## Mean nearest-neighbour distance, Fermi velocity, maximum zone-centre phonon frequency without LO shift and minimum optical phonon frequency of crystals with the Heusler structure that contain silver

For 7 crystals with the Heusler structure that contain silver, the table gives mean nearest-neighbour distance, Fermi velocity, maximum zone-centre phonon frequency without LO shift and minimum optical phonon frequency as calculated with r2SCAN in GPAW 26.7.0.

\begin{tabular}{lrrrr}
\hline
crystal & mean nearest-neighbour distance (Å) & mean Fermi velocity (×10⁵ m/s) & max. phonon at Γ, no LO shift (cm⁻¹) & min. optical phonon at Γ (cm⁻¹) \\
\hline
LiAg2Ge & 2.76 & 10.783 & 310 & 91 \\
LiCdAg2 & 2.83 & 12.290 & 299 & 87 \\
CdAg2Au & 2.86 & 13.989 & 139 & 94 \\
LiAg2Sn & 2.87 & 12.285 & 273 & 83 \\
ScCdAg2 & 2.91 & 5.438 & 201 & 95 \\
LiGa2Ag & 2.75 & 12.194 & 299 & 119 \\
LiInAg2 & 2.85 & 13.051 & 294 & 87 \\
\hline
\end{tabular}

A larger mean nearest-neighbour distance tends to go with a lower maximum zone-centre phonon frequency without LO shift. Against this tendency, LiAg2Ge has a larger mean nearest-neighbour distance than LiGa2Ag (2.76 Å against 2.75 Å) and yet a higher maximum zone-centre phonon frequency without LO shift (310 cm⁻¹ against 299 cm⁻¹). ScCdAg2 has the largest mean nearest-neighbour distance, 2.91 Å, and LiGa2Ag the smallest, 2.75 Å.